Volume per atom and density of crystals of space group P4/mmm

This entry covers 16 crystals of space group P4/mmm. Their volume per atom and density were calculated with WC, using SIESTA. The mean atomic mass is given for reference. It follows from the formula alone.

| crystal | volume per atom (Å³) | density (g/cm³) | mean atomic mass (u) |
|---|---|---|---|
| Pb2TeSe | 31.555 | 8.169 | 155 |
| SnPbTeSe | 30.555 | 7.234 | 133 |
| SrPbO2 | 17.227 | 7.875 | 82 |
| TaNbCo6 | 11.631 | 11.198 | 78 |
| SrCa2PbO | 23.840 | 5.447 | 78 |
| LuYN2 | 13.769 | 8.800 | 73 |
| AlAg | 16.330 | 6.856 | 67 |
| ZnNiCu2 | 11.418 | 9.132 | 63 |
| SrCaPBr | 27.726 | 3.572 | 60 |
| Ba2MnCoO5 | 13.255 | 6.522 | 52 |
| ZrTiN2 | 10.814 | 6.415 | 42 |
| Sr2MnCoO5 | 12.075 | 5.640 | 41 |
| Na2TiWO6 | 11.560 | 5.368 | 37 |
| Mg4SiGe | 21.576 | 2.539 | 33 |
| SrMgF4 | 13.149 | 3.955 | 31 |
| Mg3BN3 | 10.902 | 2.736 | 18 |

The highest density here is 11.198 g/cm³, for TaNbCo6. The lowest is 2.539 g/cm³, for Mg4SiGe. The mean atomic mass and the density tend to rise together. Some crystals do not follow this. SnPbTeSe and ZnNiCu2 do not fit the tendency. The mean atomic mass is 133 u for SnPbTeSe and 63 u for ZnNiCu2. The density is 7.234 g/cm³ for SnPbTeSe and 9.132 g/cm³ for ZnNiCu2, so the density of SnPbTeSe is lower. SnPbTeSe is less dense than ZnNiCu2 although its atoms are heavier. The reason is volume. Each atom of SnPbTeSe occupies 30.555 Å³, each atom of ZnNiCu2 11.418 Å³. Since density is mass over volume per atom, the extra room outweighs the extra mass. The 3 crystals that contain magnesium have a mean density of 3.077 g/cm³. The others have a mean of 7.094 g/cm³.